Here are 8 sulfur vacancies in crystals that contain sulfur. The gap between filled and empty levels, defect formation energy and outward shift of the neighbours in each row come from PBE+D3(BJ) calculations run in VASP 6.6.1.

| crystal | crystal structure | defect | gap between filled and empty levels (eV) | defect formation energy (eV) | mean outward shift of neighbours (Å) |
|---|---|---|---|---|---|
| Mo4Te2SeS5 | P3m1 | S vacancy (site 4 of 5), cell of 35 atoms | 0.000 | 3.368 | 0.1 |
| ZrHf3S8 | P-3m1 | S vacancy (site 2 of 4), cell of 35 atoms | 0.000 | 4.069 | 0.3 |
| W4SeS7 | P3m1 | S vacancy (site 1 of 7), cell of 47 atoms | 0.067 | 3.532 | 0.0 |
| WMo3Se2S6 | Cm | S vacancy (site 5 of 6), cell of 23 atoms | 0.091 | 3.349 | 0.0 |
| Sb4Te3S3 | R3m | S vacancy (site 2 of 3), cell of 29 atoms | 0.095 | 2.034 | −0.1 |
| TiSn2Se5S | P3m1 | S vacancy, cell of 35 atoms | 0.161 | 1.576 | 0.0 |
| W2Mo2Se5S3 | Pm | S vacancy (site 1 of 3), cell of 23 atoms | 0.561 | 3.596 | 0.0 |
| BiSBr | Pnma | S vacancy, cell of 23 atoms | 1.450 | 1.743 | −0.2 |

Crystals with a larger outward shift of the neighbours mostly have a smaller gap between filled and empty levels. The S vacancy in Sb4Te3S3 and the S vacancy in W2Mo2Se5S3 are one counterexample. The outward shift of the neighbours of the S vacancy in W2Mo2Se5S3 (0.0 Å) is larger than that of the S vacancy in Sb4Te3S3 (−0.1 Å), but the gap between filled and empty levels of the S vacancy in W2Mo2Se5S3 (0.561 eV) is larger than that of the S vacancy in Sb4Te3S3 (0.095 eV). The outward shift of the neighbours ranges from −0.2 Å for the S vacancy in BiSBr up to 0.3 Å for the S vacancy in ZrHf3S8.

These are neutral defects. Atoms removed or added are exchanged with the pure elements.